## Calculated formation energy, mean nearest-neighbour distance, density and band gap of crystals that contain chlorine

The table lists formation energy, mean nearest-neighbour distance, density and band gap for 9 crystals that contain chlorine, calculated with vdW-DF-C09 in SIESTA 5.4.2.

| crystal | structure | formation energy (eV/atom) | mean nearest-neighbour distance (Å) | density (g/cm³) | band gap (eV) |
|---|---|---|---|---|---|
| Sr2ClF3 | Pn-3m | -3.666 | 2.6742 | 3.774 | 5.861 |
| Sr4Cl7F | P-43m | -2.966 | 2.9136 | 3.236 | 5.007 |
| CsCl | rock salt | -2.398 | 3.4188 | 3.498 | 4.990 |
| BaSrCl2F2 | R-3m | -3.430 | 2.7541 | 3.868 | 3.772 |
| SrPbCl4 | P4/nmm | -2.040 | 2.8498 | 4.700 | 2.870 |
| Cu2BrCl | P3m1 | -0.400 | 2.3516 | 4.826 | 0.870 |
| VBrClO | Imm2 | -1.856 | 2.1235 | 4.018 | 0.000 |
| YCl | R-3m | -1.733 | 2.7492 | 3.878 | 0.000 |
| ScNbP2Cl2 | Pm | -1.235 | 2.4968 | 4.104 | 0.000 |

The band gap is mostly smaller where the formation energy is higher. Against this tendency, the formation energy of Cu2BrCl exceeds that of VBrClO (-0.400 eV/atom against -1.856 eV/atom), while its band gap is larger: 0.870 eV against 0.000 eV. Of all entries, Cu2BrCl has the highest formation energy (-0.400 eV/atom) and Sr2ClF3 the lowest (-3.666 eV/atom). The 3 entries that contain fluorine average -3.354 eV/atom in formation energy, against -1.610 eV/atom for all other entries.